## Calculated lattice thermal conductivity at 300 K and mean nearest-neighbour distance of crystals that contain oxygen

The table lists the lattice thermal conductivity at 300 K and mean nearest-neighbour distance of 9 crystals that contain oxygen, as calculated at the PET-OMAD-S level with UPET 0.3.1.

| crystal | structure | lattice thermal conductivity at 300 K (W/(m K)) | mean nearest-neighbour distance (Å) |
|---|---|---|---|
| MgZnAl4O8 | F-43m | 22.83 | 1.92 |
| Li2O | antifluorite | 17.88 | 1.98 |
| Hf3N2O3 | Cmcm | 14.49 | 2.08 |
| Mg2ZnO3 | I4/mmm | 14.11 | 2.11 |
| Zr3N2O3 | Cmcm | 13.54 | 2.09 |
| MgZnO2 | Pmmn | 10.02 | 2.11 |
| CaSnB2O6 | R-3 | 9.46 | 1.55 |
| Ti3N2O3 | Cmcm | 9.08 | 1.95 |
| CaTa2O6 | P-31m | 4.28 | 2.03 |

The lattice thermal conductivity at 300 K ranges from 4.28 W/(m K) for CaTa2O6 to 22.83 W/(m K) for MgZnAl4O8. For the crystals listed, the lattice thermal conductivity at 300 K does not follow the mean nearest-neighbour distance in any evident way.